## Films with (11-20) faces that contain antimony: calculated ionisation energy, electron affinity and band gap

For 7 films with (11-20) faces that contain antimony, the table reports ionisation energy, electron affinity and band gap. All entries come from PBE+D3 calculations run in GPAW. Relaxation of the structures had been done with PBEsol ahead of these runs.

| crystal | crystal structure | film | ionisation energy (eV) | electron affinity (eV) | band gap (eV) |
|---|---|---|---|---|---|
| AlInSbAs(11-20) | R3m | 4.3 Å | 4.970 | 3.5 | 1.510 |
| Ca2SbCl(11-20) | P3m1 | 9.2 Å | 4.059 | 2.7 | 1.310 |
| GaAlSb2(11-20) | R3m | 4.3 Å | 4.958 | 3.8 | 1.195 |
| GaBSb2(11-20) | P3m1 | 4.0 Å | 4.817 | 3.9 | 0.896 |
| AlGa2SbAs2(11-20) | P3m1 | 8.3 Å | 4.897 | 4.0 | 0.854 |
| GaInSbAs(11-20) | P3m1 | 6.4 Å | 4.888 | 4.5 | 0.385 |
| BiSb3(11-20) | R3m | 6.6 Å | 4.338 | 4.1 | 0.243 |

Sorting by electron affinity shows a tendency: the larger the electron affinity, the smaller the band gap, with some departures. Consider AlInSbAs(11-20) and Ca2SbCl(11-20). Although the electron affinity of AlInSbAs(11-20) is larger (3.5 eV against 2.7 eV), its band gap is larger: 1.510 eV against 1.310 eV.